Formation energy, band gap, density and lattice parameter a for crystals of space group R-3 that contain selenium

The values in the table are not measured but calculated: formation energy, band gap, density and lattice parameter a for 6 crystals of space group R-3 that contain selenium, obtained with r2SCAN+rVV10 in VASP.

```
crystal  formation energy (eV/atom)  band gap (eV)  density (g/cm³)  a (Å)
MgPSe3                       -0.730           2.44            4.074  6.388
CrSiSe3                      -0.662           1.13            4.773  6.246
MgAsSe3                      -0.611           1.74            4.499  6.497
AlPSe3                       -0.381           0.00            4.366  6.379
CoPSe3                       -0.187           0.00            5.403  6.164
FePSe3                       -0.153           0.56            5.371  6.083
```

Looking down the lattice parameter a column, the largest value belongs to MgAsSe3 (6.497 Å) and the smallest to FePSe3 (6.083 Å). Crystals with a higher density mostly have a smaller lattice parameter a. Check MgAsSe3 and MgPSe3 for yourself. MgAsSe3 has the higher density (4.499 g/cm³, against 4.074 g/cm³ for MgPSe3), yet its lattice parameter a (6.497 Å) is larger than that of MgPSe3 (6.388 Å).